This table collects calculated elastic constant C12, shear modulus and Poisson's ratio for 7 crystals of space group Fm-3m that contain bromine, obtained with PBEsol as implemented in the unnamed plane-wave code.

```
crystal     C12 (GPa)  shear modulus (GPa)  Poisson's ratio
Cs2ZrBr6          8.2                  6.1            0.269
Cs2SeBr6          8.3                  6.7            0.259
Rb2SeBr6         10.3                  7.2            0.277
Cs2ScInBr6        6.7                  5.5            0.365
K2SeBr6          11.7                  7.3            0.291
Cs2SnBr6          8.1                  6.2            0.265
Na6CdBr8          8.6                 10.2            0.260
```

In general, a higher shear modulus goes with a higher elastic constant C12 in this table, though not in every case. For Cs2SnBr6 and Cs2ZrBr6, the tendency is reversed. Although Cs2SnBr6 has the higher shear modulus (6.2 GPa against 6.1 GPa), its elastic constant C12 of 8.1 GPa is lower than that of Cs2ZrBr6, 8.2 GPa.